**Selected crystals of space group C2/m that contain oxygen: calculated effective electron mass, formation energy, lattice parameter c and minimum direct gap**

This table contains calculated effective electron mass, formation energy, lattice parameter c and minimum direct gap for 7 crystals of space group C2/m that contain oxygen. Method: SCAN. Code: VASP.

```
crystal    electron mass (mₑ)  formation energy (eV/atom)  c (Å)  minimum direct gap (eV)
TaPb2BiO6                 0.5                       -1.90  6.100                    2.452
Ca2TaBiO6                 0.5                       -2.76  5.768                    2.786
Sr2TaBiO6                 0.5                       -2.78  5.973                    2.775
Ba2TaBiO6                 0.5                       -2.80  6.102                    2.814
Sr2SO5                    0.5                       -2.57  7.131                    3.453
Pb2SO5                    0.6                       -1.60  7.007                    3.563
Sn2SO5                    0.6                       -1.49  6.841                    3.124
```

The table shows a broad positive relation between minimum direct gap and lattice parameter c: a larger minimum direct gap usually accompanies a larger lattice parameter c. Counter to this, Ca2TaBiO6 combines a larger minimum direct gap than TaPb2BiO6 (2.786 eV against 2.452 eV) with a smaller lattice parameter c (5.768 Å against 6.100 Å). The lattice parameter c is largest for Sr2SO5 and smallest for Ca2TaBiO6, at 7.131 Å and 5.768 Å respectively.